# Results for crystals of space group P3m1: effective electron mass and effective hole mass

Calculated effective electron mass and effective hole mass are given for 6 crystals of space group P3m1. The calculations used PBEsol+D3(BJ) and were run in GPAW. Structures were taken from a prior relaxation with PBE. Unlike the other columns, the mean atomic mass is obtained from the formula and not computed.

```
crystal      electron mass (mₑ)  hole mass (mₑ)  mean atomic mass (u)
MgZn2CdS4                  0.16            0.50                    49
AlGa2AsP2                  0.14            0.20                    51
Zn5CdSe2S4                 0.12            0.31                    60
Cd2SeS                     0.07            0.20                    84
Cd8TeSe3S4                 0.07            0.18                    87
Mg3Cd3Te5Se                0.11            0.28                    94
```

The effective hole mass and the effective electron mass broadly rise together: a larger effective hole mass usually comes with a larger effective electron mass. Mg3Cd3Te5Se and AlGa2AsP2 do not follow this tendency. Mg3Cd3Te5Se has the larger effective hole mass (0.28 mₑ against 0.20 mₑ), but its effective electron mass (0.11 mₑ) is smaller than that of AlGa2AsP2 (0.14 mₑ). MgZn2CdS4 has the largest effective hole mass in this set (0.50 mₑ). The smallest value is that of Cd8TeSe3S4 (0.18 mₑ).